# Crystals that contain bismuth: calculated volume per atom, density of states near the Fermi level and density

For 16 crystals that contain bismuth, the volume per atom, density of states near the Fermi level and density were calculated with PBEsol using VASP, and the results are collected in the table. The mean atomic mass was derived from the formula of each crystal rather than calculated.

| crystal | structure | volume per atom (Å³) | DOS within 0.2 eV of the Fermi level (states/eV per atom) | density (g/cm³) | mean atomic mass (u) |
|---|---|---|---|---|---|
| Zn2SiSnBi4 | I-4 | 32.127 | 0.08 | 7.19 | 139 |
| ZnPbBi2 | P4/mmm | 26.845 | 0.50 | 10.68 | 173 |
| GaBi | rock salt | 25.494 | 0.57 | 9.08 | 139 |
| In3Ag3Bi2 | Pm | 23.791 | 0.39 | 9.48 | 136 |
| Zr3Bi | P6_3/mmc | 22.224 | 1.19 | 9.02 | 121 |
| CuBi | rock salt | 21.058 | 0.45 | 10.74 | 136 |
| GaBiTe2H2 | Pmm2 | 20.924 | 0.28 | 7.09 | 89 |
| MnBiSeS | P3m1 | 20.206 | 0.73 | 7.70 | 94 |
| Cu3BiS4 | I-42m | 19.706 | 0.62 | 5.56 | 66 |
| Li2PbBiN | P4mm | 18.921 | 0.11 | 7.79 | 89 |
| YGaFe3Bi | P-6m2 | 16.985 | 0.93 | 8.72 | 89 |
| Bi2O3 | P4_2/mcm | 16.729 | 0.06 | 9.25 | 93 |
| Co2AuBiO4 | C2/m | 11.960 | 0.33 | 10.20 | 73 |
| KRu2BiO6 | P4/mmm | 11.878 | 0.53 | 7.64 | 55 |
| FeRuBi2O6 | P4/mmm | 11.842 | 0.45 | 9.41 | 67 |
| Li4BiH4 | I4/m | 10.662 | 0.20 | 4.17 | 27 |

Of the crystals in the table, Zn2SiSnBi4 had the largest volume per atom, at 32.127 Å³, and Li4BiH4 the smallest volume per atom, at 10.662 Å³. The mean atomic mass and the volume per atom mostly rose together: crystals with a higher mean atomic mass generally showed a larger volume per atom. Bi2O3 did not follow this tendency. Its mean atomic mass was higher than that of Cu3BiS4 (93 u against 66 u), yet its volume per atom was smaller, at 16.729 Å³ against 19.706 Å³. Averaged over the 4 crystals that contain oxygen, the volume per atom was 13.102 Å³. For the other crystals, the mean was 21.579 Å³.